Calculated substitution energy, change in volume per atom and maximum gap near the Fermi level of 11 lead-doped crystals are given below. Method: r2SCAN. Program: VASP 6.6.1.

| crystal | crystal structure | defect | substitution energy (eV) | change in volume (%) | max. gap near the Fermi level (eV) |
|---|---|---|---|---|---|
| BaF2 | fluorite | Pb-doped, cell of 24 atoms | 4.9 | -1.64 | 6.376 |
| LiIO3 | P6_3 | Pb-doped, cell of 30 atoms | 4.9 | 12.19 | 2.937 |
| ScTaO4 | P2/c | Pb-doped, cell of 24 atoms | 8.1 | 3.55 | 2.351 |
| ScAl2InN4 | I-4 | Pb-doped, cell of 32 atoms | 2.6 | 1.57 | 1.660 |
| Ga3AlN4 | P-43m | Pb-doped, cell of 32 atoms | 6.5 | 4.22 | 1.416 |
| Na2TaO3 | C2/m | Pb-doped, cell of 36 atoms | 4.9 | 3.32 | 1.282 |
| Al3InP4 | P-4m2 | Pb-doped, cell of 32 atoms | 1.9 | 1.24 | 1.060 |
| ZnAg2SnS4 | I-4 | Pb-doped, cell of 32 atoms | 1.0 | 0.81 | 0.566 |
| AlGaSbAs | R3m | Pb-doped, cell of 28 atoms | 1.5 | 2.91 | 0.563 |
| GaAgTe2 | I-42d | Pb-doped, cell of 32 atoms | 1.3 | 3.75 | 0.399 |
| AlGa3In4N8 | P3m1 | Pb-doped, cell of 48 atoms | 2.4 | 0.93 | 0.306 |

Maximum gap near the Fermi level: maximum 6.376 eV (Pb-doped BaF2), minimum 0.306 eV (Pb-doped AlGa3In4N8). Crystals with a higher substitution energy mostly have a larger maximum gap near the Fermi level as well. Against the tendency: substitution energy 2.4 eV for Pb-doped AlGa3In4N8 and 1.0 eV for Pb-doped ZnAg2SnS4, maximum gap near the Fermi level 0.306 eV and 0.566 eV. The maximum gap near the Fermi level of Pb-doped AlGa3In4N8 is thus smaller despite its higher substitution energy. Pb-doped ScTaO4 and Pb-doped BaF2 form another exception: Pb-doped ScTaO4 has the higher substitution energy (8.1 eV against 4.9 eV), yet its maximum gap near the Fermi level is smaller (2.351 eV against 6.376 eV). Mean maximum gap near the Fermi level: 0.671 eV for the 4 crystals that contain gallium, 2.319 eV for the rest.

Defect energies are for neutral defects, with atoms exchanged with the pure elements.